### Films that contain copper, calculated work function and density of states near the Fermi level

Below are 16 films that contain copper with their work function and density of states near the Fermi level. Each value was computed in CP2K at the PBEsol level. Before these calculations, the geometries were relaxed with r2SCAN.

| crystal | crystal structure | film | work function (eV) | DOS within 0.2 eV of the Fermi level (states/eV per atom) |
|---|---|---|---|---|
| Ti2AlCu(001) | P2_1/m | 7.5 Å | 4.20 | 1.721 |
| TiAlCoCu(110) | Pmm2 | 6.5 Å | 4.49 | 0.942 |
| BaCuO2(001) | Cmcm | 6.0 Å | 3.00 | 0.900 |
| TiAlCu2(110) | Heusler | 4.2 Å | 4.44 | 0.877 |
| CaCu2O3(100) | Pmmn | 6.1 Å | 4.00 | 0.664 |
| Nb2Al3Cu(10-10) | P6_3/mmc | 8.8 Å | 4.36 | 0.633 |
| LuCoCuP2(100) | I-4m2 | 5.6 Å | 4.34 | 0.633 |
| Al2Cu(101) | I4/mcm | 3.8 Å | 4.57 | 0.524 |
| Cu3Sn(0001) | P6_3/mmc | 4.2 Å | 4.51 | 0.516 |
| CuAuSnBi(11-20) | P3m1 | 6.5 Å | 4.56 | 0.511 |
| SrCu2Sb2(100) | P4/nmm | 9.1 Å | 4.03 | 0.432 |
| Al3NiCuPt(110) | P4mm | 6.3 Å | 4.75 | 0.381 |
| Cu3Ge(10-10) | P6_3/mmc | 13.6 Å | 4.81 | 0.341 |
| Cu2Ag(11-20) | P-3m1 | 6.7 Å | 4.43 | 0.309 |
| SrCu2As2(100) | I4/mmm | 8.3 Å | 3.51 | 0.285 |
| Ba2CuO3(100) | Immm | 9.4 Å | 2.56 | 0.247 |

No clear trend links the density of states near the Fermi level to the work function here.